## Crystals that contain selenium: band gaps

The band gaps of 8 crystals that contain selenium were calculated with PBE0 in PySCF 2.15.1 and are gathered in the table that follows. The geometries are taken from an earlier relaxation carried out with r2SCAN+rVV10. Unlike the other columns, the mean atomic mass comes from the formula alone and not from the calculations.

\begin{tabular}{lrr}
\hline
crystal & mean atomic mass (u) & band gap (eV) \\
\hline
Sn4Se3S (Pm) & 93.0 & 1.72 \\
SnSe (Pnma) & 98.8 & 1.85 \\
Ge4Se3S (Pm) & 69.9 & 2.26 \\
GeSn3Se4 (Cmc2\_1) & 93.1 & 1.97 \\
Ge5Sn3Se8 (Cm) & 84.4 & 2.03 \\
CdPbSeS (R3m) & 107.7 & 1.72 \\
Ge7SnSe8 (Cm) & 78.7 & 2.14 \\
GeSe (Pnma) & 75.8 & 2.16 \\
\hline
\end{tabular}

There is a broad tendency for the band gap to move opposite to the mean atomic mass, so that a higher mean atomic mass mostly comes with a smaller band gap. Compare SnSe with Sn4Se3S. The former has the higher mean atomic mass, 98.8 u against 93.0 u, but its band gap is larger, 1.85 eV against 1.72 eV. A mean band gap of 2.11 eV is found for the 5 crystals that contain germanium, compared with 1.76 eV for all other entries.